Below are mean nearest-neighbour distance and density for 6 crystals of three elements. They come from calculations with SevenNet-0+D3(BJ), carried out in SevenNet 0.13.0. The mean atomic mass is not a calculated result. It follows directly from the formula.

| crystal | mean nearest-neighbour distance (Å) | density (g/cm³) | mean atomic mass (u) |
|---|---|---|---|
| PtSnS4 (P2/m) | 2.4313 | 6.3 | 73.67 |
| Sc3BiO6 (R3) | 2.0989 | 5.8 | 43.98 |
| GaAlN2 (R3m) | 1.9090 | 4.7 | 31.18 |
| AlB3N4 (Pmm2) | 1.4992 | 2.3 | 14.43 |
| YTaO4 (P2_1/c) | 2.0226 | 7.0 | 55.64 |
| MoSeS (P-6m2) | 2.4699 | 6.2 | 68.99 |

MoSeS has the largest mean nearest-neighbour distance here, at 2.4699 Å, and AlB3N4 the smallest, at 1.4992 Å. On the whole, the mean atomic mass rises with the mean nearest-neighbour distance: where the mean nearest-neighbour distance is larger, the mean atomic mass is mostly higher too. Compare Sc3BiO6 and YTaO4: mean nearest-neighbour distance 2.0989 Å and 2.0226 Å, mean atomic mass 43.98 u and 55.64 u. Here the crystal with the larger mean nearest-neighbour distance has the lower mean atomic mass, against the trend.